# Crystals that contain platinum, calculated density of states near the Fermi level and volume per atom

The table lists density of states near the Fermi level and volume per atom for 11 crystals that contain platinum. All values were calculated at the LAK level with VASP 6.6.1.

| crystal | structure | DOS within 0.2 eV of the Fermi level (states/eV per atom) | volume per atom (Å³) |
|---|---|---|---|
| Fe3Ni2Pt | P4/mmm | 0.726 | 12.832 |
| CoPd2PtSi4 | Pm | 0.245 | 14.385 |
| CoNi2Pt | C2/m | 0.799 | 12.722 |
| NaPt3B | P6/mmm | 0.284 | 15.305 |
| AlPt3 | Cu3Au type | 0.681 | 15.142 |
| Pt7Sn | Fm-3m | 1.135 | 16.538 |
| AlPt | P2_13 | 0.199 | 14.742 |
| YPt3 | Cu3Au type | 0.713 | 18.071 |
| GaPt3 | Cu3Au type | 0.694 | 15.510 |
| Al3NiPtRh | P3m1 | 0.515 | 13.487 |
| Fe2PtSn | F-43m | 0.399 | 15.652 |

The highest density of states near the Fermi level in the table belongs to Pt7Sn, at 1.135 states/eV per atom. The lowest belongs to AlPt, at 0.199 states/eV per atom. In these crystals, density of states near the Fermi level and volume per atom do not appear to be related in any clear way. Fe3Ni2Pt has a density of states near the Fermi level of 0.726 states/eV per atom and YPt3 one of 0.713 states/eV per atom. Their volume per atom values, 12.832 Å³ and 18.071 Å³, lie well apart.